### Calculated Poisson's ratio, Debye temperature and bulk modulus for crystals of space group P3m1 that contain nitrogen

Here 18 crystals of space group P3m1 that contain nitrogen appear with their Poisson's ratio, Debye temperature and bulk modulus, each computed with PET-OMat-S using UPET.

\begin{tabular}{lrrr}
\hline
crystal & Poisson's ratio & elastic Debye temperature (K) & bulk modulus (GPa) \\
\hline
Zr2Hf2NbVN6 & 0.2818 & 538.6 & 244.20 \\
Ga2InAsN2 & 0.3151 & 338.3 & 94.26 \\
Ta3NbN2 & 0.3525 & 341.7 & 244.80 \\
ZnSiN2 & 0.2653 & 657.3 & 161.58 \\
Sc4AlGa3N8 & 0.3128 & 551.6 & 149.23 \\
ZrHfAlN3 & 0.2545 & 605.0 & 241.08 \\
CrW3CN3 & 0.2836 & 546.6 & 340.81 \\
Ti2Mo2CN3 & 0.2503 & 753.2 & 284.77 \\
HfTaVN3 & 0.3147 & 460.1 & 257.95 \\
TiAlN2 & 0.2816 & 753.5 & 190.82 \\
TaWMo2N4 & 0.2439 & 629.2 & 347.25 \\
Hf2VCN2 & 0.2296 & 555.8 & 239.99 \\
TaCr3CN3 & 0.2293 & 714.9 & 276.86 \\
WPN & 0.2677 & 522.4 & 246.92 \\
Sc3Ga5N8 & 0.3045 & 530.8 & 149.26 \\
HfNbCrN3 & 0.2934 & 512.3 & 228.99 \\
ZrHfVN3 & 0.2620 & 564.9 & 232.55 \\
AlIn2N3 & 0.2919 & 461.4 & 136.20 \\
\hline
\end{tabular}

In most pairs of crystals, the one with the higher Poisson's ratio has the lower Debye temperature. Compare TiAlN2 with Hf2VCN2: TiAlN2 has the higher Poisson's ratio (0.2816 versus 0.2296) but the higher Debye temperature (753.5 K versus 555.8 K). Compare Zr2Hf2NbVN6 and TiAlN2: similar Poisson's ratios (0.2818, 0.2816), clearly different Debye temperatures (538.6 K, 753.5 K). Whether every one of these crystals can be made remains open, since calculations of this kind do not show it. Some exist only on paper.